## Values of volume per atom and density for crystals of three elements

Values of volume per atom and density are given for 10 crystals of three elements. They were obtained from SevenNet-0 calculations run in SevenNet. The mean atomic mass is fixed by the formula and does not depend on the calculations.

```
crystal   structure  volume per atom (Å³)  mean atomic mass (u)  density (g/cm³)
TiVO4        P2_1/c                  10.6                  27.1             4.26
Sc2InN3      I4/mmm                  12.0                  41.1             5.71
ScNbC2         R-3m                  12.2                  40.5             5.51
MgZn2O3        Pmm2                  12.4                  33.8             4.54
Nb3MoO8        Cmmm                  12.4                  41.9             5.60
Ca2NF          R-3m                  15.9                  28.3             2.95
LiCuAu         Imma                  16.7                  89.2             8.88
InTlS2     P6_3/mmc                  24.8                  95.8             6.42
Ga3InAs4         Pm                  25.2                  78.0             5.14
Cd3Br4F2     I4/mmm                  31.4                  77.2             4.08
```

Crystals with a higher mean atomic mass tend to have a larger volume per atom. A deviation: Sc2InN3 has mean atomic mass 41.1 u and volume per atom 12.0 Å³, while Ca2NF has mean atomic mass 28.3 u and volume per atom 15.9 Å³. Although the mean atomic mass of Sc2InN3 is higher, its volume per atom is smaller. Averaged over the 3 crystals that contain oxygen, the volume per atom is 11.8 Å³. The average over the others is 19.7 Å³. No crystal in the table exceeds Cd3Br4F2 in volume per atom (31.4 Å³), and none falls below TiVO4 (10.6 Å³).